### Distance to the site's neighbours and change in volume per atom of tin-doped crystals from calculation

Using SevenNet 0.13.0 with SevenNet-l3i5, we calculated the distance to the site's neighbours and change in volume per atom of 9 tin-doped crystals, and the results are collected in the table.

| crystal | crystal structure | defect | mean distance to neighbours (Å) | change in volume (%) |
|---|---|---|---|---|
| GaInO3 | R32 | Sn-doped, cell of 40 atoms | 2.13 | 0.20 |
| Al2In2AsP3 | R3m | Sn-doped, cell of 32 atoms | 2.64 | 1.69 |
| GaP | wurtzite | Sn-doped, cell of 36 atoms | 2.59 | 1.88 |
| GaB2P3 | Cmc2_1 | Sn-doped, cell of 24 atoms | 2.53 | 1.93 |
| Co | hcp | Sn-doped, cell of 36 atoms | 2.61 | 2.67 |
| Hf2TiCN2 | P-3m1 | Sn-doped, cell of 24 atoms | 2.26 | 2.68 |
| CuAsN2 | I-42d | Sn-doped, cell of 32 atoms | 2.09 | 2.74 |
| Al2O3 | R-3c | Sn-doped, cell of 40 atoms | 2.12 | 3.86 |
| BPO4 | I-4 | Sn-doped, cell of 30 atoms | 1.95 | 6.60 |

In general, a larger change in volume per atom goes with a smaller distance to the site's neighbours in this table. Consider Sn-doped Co and Sn-doped GaInO3. Although the change in volume per atom of Sn-doped Co is larger (2.67 % against 0.20 %), its distance to the site's neighbours is larger: 2.61 Å against 2.13 Å. Crystals that contain gallium, 3 in all, reach a mean change in volume per atom of 1.34 %. The remaining ones come to 3.37 %.